# Elastic constant C12, lattice parameter c and effective electron mass across crystals of space group R3c

We ran r2SCAN in the unnamed plane-wave code on 10 crystals of space group R3c. What came out is the elastic constant C12, lattice parameter c and effective electron mass you see in the table.

```
crystal  C12 (GPa)  c (Å)  electron mass (mₑ)
LiTaO3       53.46  13.80               1.090
NaNbO3       78.74  13.77               1.022
NaBiO3       65.07  14.17               0.660
NaTaO3       75.86  13.62               0.580
MgSiO3      164.76  12.42               0.437
ZrCdO3      156.83  14.52               0.421
ScInO3      157.24  14.46               0.404
LuGaO3      170.29  13.59               0.376
AlGaO3      177.13  13.19               0.352
CdSnO3      152.42  14.03               0.189
```

Put the elastic constant C12 next to the effective electron mass. Mostly, when one goes up, the other goes down. But look at MgSiO3 and CdSnO3. MgSiO3 has the higher elastic constant C12, 164.76 GPa against 152.42 GPa. Yet its effective electron mass is larger: 0.437 mₑ against 0.189 mₑ.

For the elastic constant C12, the two ends are AlGaO3 at 177.13 GPa and LiTaO3 at 53.46 GPa. There are 3 crystals here that contain sodium. On average their elastic constant C12 is 73.22 GPa, against 147.45 GPa for the remaining ones.